Crystals that contain copper: density, elastic constant C33, volume per atom and bulk modulus

For this table I ran LAMMPS with EAM on 9 crystals that contain copper and took their density, elastic constant C33, volume per atom and bulk modulus from the output.

| crystal | structure | density (g/cm³) | C33 (GPa) | volume per atom (Å³) | bulk modulus (GPa) |
|---|---|---|---|---|---|
| Ti4NiCu5 | P4/mmm | 6.67 | 124.98 | 14.13 | 115 |
| Al3CuPt | P3m1 | 7.14 | 130.79 | 15.79 | 87 |
| CuAg | P4/mmm | 9.73 | 149.11 | 14.63 | 138 |
| TiTaCu | P4/nmm | 10.01 | 152.59 | 16.16 | 106 |
| CoCu3 | I4/mmm | 8.90 | 164.86 | 11.64 | 128 |
| Co2CuAg | P4mm | 9.17 | 166.62 | 13.10 | 135 |
| Co2Cu2Pt | R3m | 12.09 | 257.92 | 12.09 | 151 |
| Ni2Cu7 | P-31m | 8.86 | 269.56 | 11.71 | 148 |
| Co3Cu2Pt3 | R3m | 14.41 | 290.05 | 12.81 | 183 |

As far as I can see, elastic constant C33 and bulk modulus tend to rise together here. Compare CoCu3 with CuAg. The elastic constant C33 of CoCu3 is 164.86 GPa, that of CuAg 149.11 GPa, but the bulk modulus of CoCu3, 128 GPa, is lower than that of CuAg, 138 GPa. The elastic constant C33 ranges from 124.98 GPa for Ti4NiCu5 up to 290.05 GPa for Co3Cu2Pt3.